Calculated density and Fermi velocity of crystals of two elements

Below are the density and Fermi velocity of 7 crystals of two elements. The values come from LDA calculations done in SIESTA 5.4.2, not from measurement.

\begin{tabular}{lrrr}
\hline
crystal & structure & density (g/cm³) & mean Fermi velocity (×10⁵ m/s) \\
\hline
HfCl & R-3m & 8.77 & 2.75 \\
In2Ag & C2/m & 8.93 & 11.33 \\
FePd & R-3m & 10.49 & 4.08 \\
Zr2Au & I4/mmm & 10.58 & 4.47 \\
Ru2N & R-3m & 11.22 & 4.72 \\
Hf2Au & I4/mmm & 16.04 & 5.23 \\
ZrPt3 & Cu3Au type & 17.91 & 3.88 \\
\hline
\end{tabular}

In this table, the Fermi velocity and the density show no clear relation. LDA usually gives volumes slightly smaller than measured, and so densities that are slightly too high.